### Results for crystals of space group Fm-3m: band gaps

The table lists the band gaps of 8 crystals of space group Fm-3m, which I calculated with GLLB-SC in GPAW. The crystal structures had been relaxed with r2SCAN before these calculations. I list the mean atomic mass for reference. It comes from the formula, not from the calculations.

```
crystal     mean atomic mass (u)  band gap (eV)
Rb2KAsF6                   39.89            7.3
Sr2YSbO6                   48.19            6.9
Ba2MgWO6                   57.88            5.0
Rb2HfI6                   123.43            3.5
CsTlF3                     78.86            3.5
K2AgSbCl6                  52.05            2.3
Cs2AgSbBr6                 97.49            1.6
Cs2PtI6                   135.81            1.1
```

The band gap and the mean atomic mass tend to run against each other: a larger band gap mostly comes with a lower mean atomic mass. One exception is Rb2HfI6: its band gap is larger than that of K2AgSbCl6 (3.5 eV against 2.3 eV), yet its mean atomic mass is higher (123.43 u against 52.05 u). Of all entries, Rb2KAsF6 shows the largest band gap, at 7.3 eV, while the smallest band gap belongs to Cs2PtI6, at 1.1 eV. For the 3 crystals that contain caesium, the band gap averages 2.1 eV, while the others average 5.0 eV.